For 11 crystals that contain sulfur, we worked out the minimum direct gap, formation energy and effective hole mass. The method was PBE+D3(BJ), and the program was VASP. The table shows the values.

<table>
<tr><th>crystal</th><th>minimum direct gap (eV)</th><th>formation energy (eV/atom)</th><th>hole mass (mₑ)</th></tr>
<tr><td>AsPS3 (P2_1/c)</td><td>2.01</td><td>−0.222</td><td>1.142</td></tr>
<tr><td>Sb4Se3SI4 (Pm)</td><td>1.39</td><td>−0.491</td><td>1.001</td></tr>
<tr><td>HgS (P3_221)</td><td>1.25</td><td>−0.212</td><td>1.049</td></tr>
<tr><td>Mo3TeSe4S (Cm)</td><td>1.18</td><td>−0.651</td><td>0.948</td></tr>
<tr><td>WMo3TeS7 (P3m1)</td><td>1.16</td><td>−0.870</td><td>1.088</td></tr>
<tr><td>ZrSn2SeS5 (P3m1)</td><td>1.09</td><td>−0.872</td><td>0.626</td></tr>
<tr><td>NbReWS6 (Cm)</td><td>1.02</td><td>−0.978</td><td>0.724</td></tr>
<tr><td>Sn5Se3S7 (P3m1)</td><td>0.86</td><td>−0.472</td><td>0.563</td></tr>
<tr><td>ZrSn2Se5S (P3m1)</td><td>0.81</td><td>−0.740</td><td>0.552</td></tr>
<tr><td>Hf3Se5S (Cm)</td><td>0.66</td><td>−1.396</td><td>0.323</td></tr>
<tr><td>Sb2TeSeS (P2/m)</td><td>0.44</td><td>−0.203</td><td>0.177</td></tr>
</table>

In the table, the effective hole mass ranges from 0.177 mₑ for Sb2TeSeS to 1.142 mₑ for AsPS3. So AsPS3 has the largest effective hole mass and Sb2TeSeS the smallest effective hole mass. There is a trend in the table. Crystals with a larger effective hole mass tend to have a larger minimum direct gap.

WMo3TeS7 does not fit the trend when compared with Sb4Se3SI4. It has the larger effective hole mass of the two (1.088 mₑ and 1.001 mₑ). However, its minimum direct gap is smaller (1.16 eV and 1.39 eV). Taking only the 7 crystals that contain selenium, the mean effective hole mass is 0.599 mₑ. Taking all the others, it is 1.001 mₑ.